## Point defects in crystals that contain iodine: maximum atomic spin moment and gap between filled and empty levels

For 9 point defects in crystals that contain iodine, we calculated maximum atomic spin moment and gap between filled and empty levels with PBE0, using VASP 6.6.1. The results are given in the following table. Before these calculations, all structures were relaxed with PBEsol.

```
crystal	crystal structure	defect	max. spin moment of an atom (μB)	gap between filled and empty levels (eV)
CsICl2	R-3m	S-doped, cell of 32 atoms	0.484	2.22
LiI	wurtzite	S-doped, cell of 36 atoms	0.478	2.04
BaI2	P-62m	5.56% Te	0.431	2.24
Rb2IBr	P4/mmm	H interstitial, cell of 33 atoms	0.333	3.97
CuI	wurtzite	Cd-doped, cell of 36 atoms	0.247	1.15
AgI	wurtzite	5.56% Zn	0.201	0.56
Cs2Mg2I3Br3	P-6m2	Cs vacancy (site 1 of 2), cell of 29 atoms	0.074	0.81
CsRbSnI6	F-43m	Sb-doped, cell of 36 atoms	0.041	0.68
Cs2PtI6	Fm-3m	Cs vacancy, cell of 35 atoms	0.035	0.43
```

- Among these crystals, the H interstitial in Rb2IBr has the largest gap between filled and empty levels (3.97 eV), while the Cs vacancy in Cs2PtI6 has the smallest (0.43 eV).
- The maximum atomic spin moment and the gap between filled and empty levels tend to rise together: a larger maximum atomic spin moment usually comes with a larger gap between filled and empty levels.
- Not every pair follows the rule. For S-doped CsICl2 the maximum atomic spin moment is 0.484 μB and for the H interstitial in Rb2IBr it is 0.333 μB, yet the gap between filled and empty levels of S-doped CsICl2 (2.22 eV) is smaller than that of the H interstitial in Rb2IBr (3.97 eV).